For 11 crystals of space group I-42m, the formation energy, maximum atomic spin moment and volume per atom were calculated with PBE+U, using VASP 6.6.1. The table collects the results. The column of mean atomic masses is derived from the formulas rather than computed.

```
crystal       formation energy (eV/atom)  max. spin moment of an atom (μB)  mean atomic mass (u)  volume per atom (Å³)
Eu6Pd6Si17                        -0.207                              6.68                 69.92                  20.1
LaCo2F8                           -3.034                              3.08                 37.16                  13.2
Gd6Zn16Cu7                        -0.276                              6.97                 83.94                  17.3
GdAl2Rh4Ge4                       -0.695                              6.90                 83.03                  17.9
GdRe4Si6                          -0.106                              6.89                 97.33                  17.4
Gd2Mg9Zn8Os4                       0.032                              6.97                 79.01                  20.1
LuCo2F8                           -3.029                              3.06                 40.44                  11.8
KNi3F10                           -1.836                              2.29                 28.94                  10.6
LuNi2F8                           -2.899                              1.97                 40.39                  11.7
EuAu4Pb6                          -0.157                              6.75                198.46                  29.8
SrCo2B2O6                         -2.405                              2.70                 29.37                  13.2
```

The highest formation energy belongs to Gd2Mg9Zn8Os4 (0.032 eV/atom), the lowest formation energy to LaCo2F8 (-3.034 eV/atom). Crystals with a larger volume per atom mostly have a higher formation energy as well.

LaCo2F8 and KNi3F10 go against the tendency. With 13.2 Å³ against 10.6 Å³, the volume per atom of LaCo2F8 is larger, while its formation energy, -3.034 eV/atom, is lower than that of KNi3F10, -1.836 eV/atom. Averaged over the 4 crystals that contain fluorine, the formation energy is -2.700 eV/atom. For the remaining crystals it is -0.545 eV/atom.